Calculated band gaps of crystals that contain silicon

In the following table, 8 crystals that contain silicon are compared by their band gaps, as calculated with rSCAN in VASP. The geometries come from an earlier relaxation with PBE. Unlike the other columns, the mean atomic mass is derived from the formula rather than from the calculations.

| crystal | structure | mean atomic mass (u) | band gap (eV) |
|---|---|---|---|
| ZnSiN2 | P2_1/c | 30.37 | 3.43 |
| SnSiO4 | F-43m | 35.13 | 3.41 |
| HfSiGe3SnN8 | Pm | 46.80 | 1.83 |
| ZrPtSi | half-Heusler | 104.80 | 1.47 |
| ZrHf2Si2N5 | I4/mmm | 57.44 | 0.00 |
| SiGe3Sn6 | R3m | 95.82 | 0.00 |
| CoSi | P2_13 | 43.51 | 0.00 |
| Pt2IrMo3Si3 | P3m1 | 106.05 | 0.00 |

- As a rule, though with some exceptions, the band gap is smaller for crystals whose mean atomic mass is higher.
- The tendency does not hold for ZrPtSi and CoSi: ZrPtSi has the higher mean atomic mass of the two, 104.80 u against 43.51 u, but its band gap, 1.47 eV, is larger than that of CoSi, 0.00 eV.
- The band gap of ZrPtSi is 1.47 eV, that of Pt2IrMo3Si3 is 0.00 eV, even though their mean atomic mass is nearly identical (104.80 u and 106.05 u).